**Films with (101) faces compared by mean nearest-neighbour distance and surface energy**

For 11 films with (101) faces the table gives mean nearest-neighbour distance and surface energy, each value calculated at the EAM level with LAMMPS 22 Jul 2025.

```
crystal	crystal structure	film	mean nearest-neighbour distance (Å)	surface energy (J/m²)
TiAu4(101)	I4/m	16.9 Å	2.8154	1.2
Al2Cu(101)	I4/mcm	5.7 Å	2.5079	1.2
Cu2Ag3(101)	P4/nmm	11.2 Å	2.6633	1.2
FeNi(101)	P4/mmm	8.1 Å	2.4276	1.8
Zr2Ni(101)	I4/mcm	8.0 Å	2.6677	1.9
PdPt(101)	P4/mmm	9.0 Å	2.6637	1.9
NiMo(101)	P4/nmm	10.9 Å	2.5358	2.1
NiMo2(101)	I4/mcm	5.5 Å	2.4923	2.2
Ta2Co(101)	I4/mcm	3.8 Å	2.6047	2.3
TiMo5(101)	P4/mmm	12.0 Å	2.7077	2.3
CoPt(101)	P4/mmm	6.5 Å	2.5608	2.4
```

Knowing the mean nearest-neighbour distance of a crystal here doesn't tell you much about its surface energy, since the two aren't related in any obvious way. For Cu2Ag3(101) and PdPt(101) the mean nearest-neighbour distance barely differs (2.6633 Å, 2.6637 Å), whereas the surface energy clearly does (1.2 J/m², 1.9 J/m²). The mean surface energy is 2.2 J/m² for the 3 crystals that contain molybdenum and 1.7 J/m² for all the rest.